What follows is a set of 7 crystals that contain tin, with the mean nearest-neighbour distance, elastic constant C11 and elastic constant C12 of each worked out by calculation with PBEsol in VASP.

```
crystal,structure,mean nearest-neighbour distance (Å),C11 (GPa),C12 (GPa)
CaSnPbCl6,P312,2.767,44.88,28.5
Cd2SnSe2S,I4mm,2.719,89.04,64.4
Ni4CuAgSn2,P4/mmm,2.575,253.50,80.6
CdSnO2,P4/mmm,2.419,164.01,111.9
NaSnN,P6_3mc,2.295,161.63,39.8
BaNaNbSnO6,F-43m,2.161,329.35,89.5
GeSnO4,P-42_1m,1.927,253.64,162.6
```

For mean nearest-neighbour distance, CaSnPbCl6 sits at the upper end of the table with 2.767 Å and GeSnO4 at the lower end with 1.927 Å. A higher elastic constant C11 tends to go with a smaller mean nearest-neighbour distance in this table. One pair that breaks the pattern is Ni4CuAgSn2 and NaSnN. Although Ni4CuAgSn2 has a higher elastic constant C11 (253.50 GPa, compared with 161.63 GPa for NaSnN), its mean nearest-neighbour distance is larger (2.575 Å, compared with 2.295 Å). Ni4CuAgSn2 (253.50 GPa) and GeSnO4 (253.64 GPa) are a near match in elastic constant C11. In mean nearest-neighbour distance, however, they stand well apart, at 2.575 Å and 1.927 Å.